**The electron affinity, ionisation energy and minimum direct gap of films with (11-20) faces**

What follows is a table of 16 films with (11-20) faces with their electron affinity, ionisation energy and minimum direct gap, each value calculated with HSE06 in VASP. The crystal structures themselves had been relaxed beforehand with LDA.

```json
[
  {"crystal": "Mg4Se3S(11-20)", "crystal structure": "R3m", "film": "8.2 Å", "electron affinity (eV)": 3.00, "ionisation energy (eV)": 6.962, "minimum direct gap (eV)": 4.0},
  {"crystal": "CdHgSeS(11-20)", "crystal structure": "P3m1", "film": "4.2 Å", "electron affinity (eV)": 3.47, "ionisation energy (eV)": 6.240, "minimum direct gap (eV)": 2.8},
  {"crystal": "AlInAsP(11-20)", "crystal structure": "R3m", "film": "4.1 Å", "electron affinity (eV)": 3.42, "ionisation energy (eV)": 5.971, "minimum direct gap (eV)": 2.8},
  {"crystal": "Al2PN(11-20)", "crystal structure": "P3m1", "film": "5.2 Å", "electron affinity (eV)": 3.50, "ionisation energy (eV)": 5.862, "minimum direct gap (eV)": 2.5},
  {"crystal": "InN(11-20)", "crystal structure": "wurtzite", "film": "7.0 Å", "electron affinity (eV)": 4.50, "ionisation energy (eV)": 5.811, "minimum direct gap (eV)": 1.4},
  {"crystal": "InAgAsI(11-20)", "crystal structure": "R3m", "film": "8.6 Å", "electron affinity (eV)": 3.67, "ionisation energy (eV)": 5.786, "minimum direct gap (eV)": 2.1},
  {"crystal": "B2SbAs(11-20)", "crystal structure": "R3m", "film": "3.5 Å", "electron affinity (eV)": 3.83, "ionisation energy (eV)": 5.659, "minimum direct gap (eV)": 2.2},
  {"crystal": "AlB3As2P2(11-20)", "crystal structure": "R3m", "film": "8.5 Å", "electron affinity (eV)": 4.44, "ionisation energy (eV)": 5.550, "minimum direct gap (eV)": 1.6},
  {"crystal": "Al2SbAs(11-20)", "crystal structure": "R3m", "film": "6.2 Å", "electron affinity (eV)": 4.88, "ionisation energy (eV)": 5.484, "minimum direct gap (eV)": 0.7},
  {"crystal": "Al3BAs4(11-20)", "crystal structure": "R3m", "film": "9.6 Å", "electron affinity (eV)": 4.23, "ionisation energy (eV)": 5.401, "minimum direct gap (eV)": 1.3},
  {"crystal": "InSb(11-20)", "crystal structure": "wurtzite", "film": "11.4 Å", "electron affinity (eV)": 3.60, "ionisation energy (eV)": 5.057, "minimum direct gap (eV)": 1.6},
  {"crystal": "Si(11-20)", "crystal structure": "P6_3/mmc", "film": "11.4 Å, H-capped", "electron affinity (eV)": 3.27, "ionisation energy (eV)": 5.032, "minimum direct gap (eV)": 2.0},
  {"crystal": "Al2BiAs(11-20)", "crystal structure": "R3m", "film": "8.4 Å", "electron affinity (eV)": 3.79, "ionisation energy (eV)": 5.001, "minimum direct gap (eV)": 1.7},
  {"crystal": "AlBAs2(11-20)", "crystal structure": "R3m", "film": "16.4 Å", "electron affinity (eV)": 4.19, "ionisation energy (eV)": 4.989, "minimum direct gap (eV)": 1.4},
  {"crystal": "Sc2InN3(11-20)", "crystal structure": "P3m1", "film": "5.2 Å", "electron affinity (eV)": 2.67, "ionisation energy (eV)": 4.621, "minimum direct gap (eV)": 2.0},
  {"crystal": "BaSrCuBrO2(11-20)", "crystal structure": "R3m", "film": "8.2 Å", "electron affinity (eV)": 1.29, "ionisation energy (eV)": 4.167, "minimum direct gap (eV)": 2.9}
]
```

The electron affinity tends to move opposite to the minimum direct gap, in the sense that crystals whose minimum direct gap is larger mostly have a smaller electron affinity. An example that does not follow the pattern is CdHgSeS(11-20), whose minimum direct gap of 2.8 eV exceeds the 2.0 eV of Sc2InN3(11-20), while the electron affinity of CdHgSeS(11-20) (3.47 eV) is larger than that of Sc2InN3(11-20) (2.67 eV). Al2PN(11-20) is likewise out of line when set next to Si(11-20). It has the larger minimum direct gap of the two (2.5 eV, against 2.0 eV for Si(11-20)), while its electron affinity of 3.50 eV is larger than the 3.27 eV found for Si(11-20). The minimum direct gap ranges from 0.7 eV for Al2SbAs(11-20) up to 4.0 eV for Mg4Se3S(11-20).